For 6 films with (100) faces that contain tin, the table gives the band gap and surface energy relative to the bulk and H2 that GPAW 26.7.0 yields at the r2SCAN level.

\begin{tabular}{lrrrr}
\hline
crystal & crystal structure & film & band gap (eV) & surface energy against bulk and H2 (J/m²) \\
\hline
Si3Sn(100) & Pmn2\_1 & 8.1 Å, H-capped & 1.363 & 0.173 \\
Si3GeSn2(100) & Imm2 & 6.1 Å, H-capped & 1.040 & 0.191 \\
Si2Sn(100) & I-4m2 & 8.2 Å, H-capped & 1.002 & 0.207 \\
SiSn(100) & Imm2 & 6.3 Å, H-capped & 1.592 & 0.222 \\
Si2Ge3Sn(100) & Pmn2\_1 & 4.0 Å, H-capped & 2.285 & 0.260 \\
GeSn(100) & Pmna & 4.3 Å, H-capped & 1.753 & 0.355 \\
\hline
\end{tabular}

At 0.355 J/m², the surface energy relative to the bulk and H2 of GeSn(100) exceeds that of every other crystal here, and at 0.173 J/m², the surface energy relative to the bulk and H2 of Si3Sn(100) falls below all the rest. A larger band gap tends to go with a higher surface energy relative to the bulk and H2 in this set. An exception is Si3Sn(100), whose band gap of 1.363 eV is larger than that of Si2Sn(100) (1.002 eV), while its surface energy relative to the bulk and H2, 0.173 J/m², is lower than that of Si2Sn(100), 0.207 J/m².